## Table of crystals with the zinc-blende structure with Poisson's ratio and minimum direct gap

This table covers 8 crystals with the zinc-blende structure. For each crystal it gives the Poisson's ratio and minimum direct gap. The values come from calculations with LAK in VASP.

| crystal | Poisson's ratio | minimum direct gap (eV) |
|---|---|---|
| InAs | 0.2841 | 0.24 |
| GaN | 0.2783 | 2.33 |
| InP | 0.2723 | 1.35 |
| GaP | 0.2160 | 2.59 |
| GaAs | 0.2151 | 1.02 |
| SiC | 0.1365 | 5.53 |
| BAs | 0.1190 | 3.61 |
| BN | 0.1063 | 9.71 |

InAs has the highest Poisson's ratio, with 0.2841. BN has the lowest, with 0.1063. Compare the minimum direct gap with the Poisson's ratio. Where the minimum direct gap is larger, the Poisson's ratio tends to be lower. An exception is GaN. Its minimum direct gap of 2.33 eV is larger than the 1.02 eV of GaAs. Its Poisson's ratio of 0.2783 is higher than the 0.2151 of GaAs. The Poisson's ratio falls steadily in the series GaN 0.2783, GaP 0.2160, GaAs 0.2151. Here one element is replaced by heavier members of its group.